For 7 crystals that contain germanium, the band gap and effective electron mass were calculated with GLLB-SC. The calculations were done in GPAW. The table shows the results. These calculations start from structures that had already been relaxed with r2SCAN+D3(BJ). The mean atomic mass depends only on the chemical formula. It is therefore not a calculated property.

| crystal | structure | band gap (eV) | electron mass (mₑ) | mean atomic mass (u) |
|---|---|---|---|---|
| GeSeS | Pc | 2.724 | 0.68 | 61.22 |
| GeSn3Se4S4 | P-3m1 | 0.607 | 0.63 | 72.74 |
| GeSnSe2S2 | C2/m | 0.654 | 0.46 | 68.90 |
| SiGeS4 | I4_1/a | 2.224 | 0.40 | 38.16 |
| GeSnSe3S | P3m1 | 0.435 | 0.37 | 76.72 |
| Ge3Se2S4 | P-1 | 0.841 | 0.35 | 56.01 |
| SiGe3S8 | I-42m | 2.254 | 0.34 | 41.87 |

Of all crystals in the table, GeSeS has the largest band gap, at 2.724 eV. GeSnSe3S has the smallest band gap, at 0.435 eV. Crystals with a larger band gap tend to have a lower mean atomic mass. This is a general trend and not a strict rule. Comparing GeSeS and SiGeS4 shows an exception. The band gap is larger for GeSeS (2.724 eV) than for SiGeS4 (2.224 eV). The mean atomic mass, however, is higher for GeSeS (61.22 u) than for SiGeS4 (38.16 u). A mean band gap of 0.565 eV is found for the 3 crystals that contain tin. The remaining crystals give a mean of 2.011 eV.